The table below lists the band gap, density and formation energy of 7 crystals of space group R-3m that contain bromine. All values were calculated with PBE in the unnamed code.

| crystal | band gap (eV) | density (g/cm³) | formation energy (eV/atom) |
|---|---|---|---|
| Cs4PBr | 0.0 | 3.27 | -0.7329 |
| Cs2BrCl | 4.4 | 3.35 | -1.9454 |
| Cs4NbBiBr12 | 0.5 | 3.97 | -1.4115 |
| LaTaP2Br2 | 0.0 | 6.01 | -0.5310 |
| Hg2PBr | 0.0 | 8.50 | 0.0155 |
| Hg2AsBr | 0.0 | 8.66 | -0.0587 |
| Hg2BiBr | 0.0 | 9.15 | -0.0976 |

The highest density in the table belongs to Hg2BiBr (9.15 g/cm³). The lowest density belongs to Cs4PBr (3.27 g/cm³). As a rule, crystals with a higher formation energy also have a higher density, though the tendency is not strict. One exception is Hg2PBr. Its formation energy is higher than that of Hg2BiBr (0.0155 eV/atom against -0.0976 eV/atom), yet its density is lower (8.50 g/cm³ against 9.15 g/cm³).